**Values of mean nearest-neighbour distance, elastic constant C12 and elastic constant C11 for crystals of space group I4/mmm**

The table lists the mean nearest-neighbour distance, elastic constant C12 and elastic constant C11 of 10 crystals of space group I4/mmm, calculated with MACE-MPA-0+D3(BJ) in MACE 0.3.16.

| crystal | mean nearest-neighbour distance (Å) | C12 (GPa) | C11 (GPa) |
|---|---|---|---|
| Sr4Sb2O | 2.82 | 21.69 | 91.2 |
| Na4BrCl3 | 2.80 | 8.46 | 52.8 |
| Sr2Ca2As2O | 2.62 | 20.15 | 123.2 |
| Ba3Lu2O6 | 2.27 | 109.99 | 135.9 |
| Mg4ZnO5 | 2.10 | 69.55 | 319.2 |
| Sr2SiO4 | 2.04 | 93.81 | 227.2 |
| Li2MgTa2O7 | 2.03 | 79.63 | 344.6 |
| La2Ag2Ge3O10 | 2.00 | 101.39 | 252.5 |
| Li2PtH4 | 1.81 | -1.66 | 99.0 |
| C | 1.52 | 160.58 | 991.2 |

Of the crystals listed, Sr4Sb2O has the largest mean nearest-neighbour distance (2.82 Å) and C the smallest (1.52 Å). A larger mean nearest-neighbour distance mostly goes with a lower elastic constant C11 in these crystals. A deviation: Mg4ZnO5 has mean nearest-neighbour distance 2.10 Å and elastic constant C11 319.2 GPa, while Li2PtH4 has mean nearest-neighbour distance 1.81 Å and elastic constant C11 99.0 GPa. Although the mean nearest-neighbour distance of Mg4ZnO5 is larger, its elastic constant C11 is higher.